Table of surface energy and mean nearest-neighbour distance for 17 films that contain titanium. The calculations were done in UPET 0.3.1 with PET-OMAD-S.

```
crystal           crystal structure    film  surface energy (J/m²)  mean nearest-neighbour distance (Å)
TiNbC2(11-20)                  R-3m   4.6 Å                    3.8                               2.1214
Ti2CN(11-20)                   R-3m   4.5 Å                    3.7                               2.0600
TiW2(010)                      Cmmm  13.5 Å                    2.7                               2.6658
TiWAsP(010)                    Imm2   9.9 Å                    2.3                               2.4430
TiNbSi2Ge2(110)                F222   8.5 Å                    2.3                               2.5375
TiPtSi(110)            half-Heusler   8.3 Å                    2.2                               2.4551
Ti3VCN(100)                    Imm2   8.1 Å                    2.2                               1.9957
ZrTiSi4(010)                   Amm2   7.2 Å                    2.0                               2.4889
TiTaSi2(11-20)                P-6m2   4.4 Å                    2.0                               2.5769
TiTaSi2Ge2(100)                  C2   6.5 Å                    1.9                               2.5745
HfTiNbC3(110)                  I4mm   4.5 Å                    1.8                               2.1105
Ti2AlPt2As(100)              Pmn2_1   7.7 Å                    1.8                               2.4845
TiAl2(010)                     Cmmm  18.2 Å                    1.7                               2.7052
TiNbSi3Ge(100)                   C2   4.2 Å                    1.7                               2.5547
MgTiO3(11-20)                   R-3  10.2 Å                    1.4                               1.8822
Zr2Ti2NbN5(010)                Immm   8.8 Å                    1.2                               2.1250
TiAlBi2O6(11-20)                R-3   8.3 Å                    0.6                               1.9309
```

Mean nearest-neighbour distance and surface energy look unrelated in this set, at least as far as we can tell from the table. The mean nearest-neighbour distance of TiNbC2(11-20) (2.1214 Å) is almost that of HfTiNbC3(110) (2.1105 Å), while the surface energy is 3.8 J/m² for TiNbC2(11-20) and 1.8 J/m² for HfTiNbC3(110).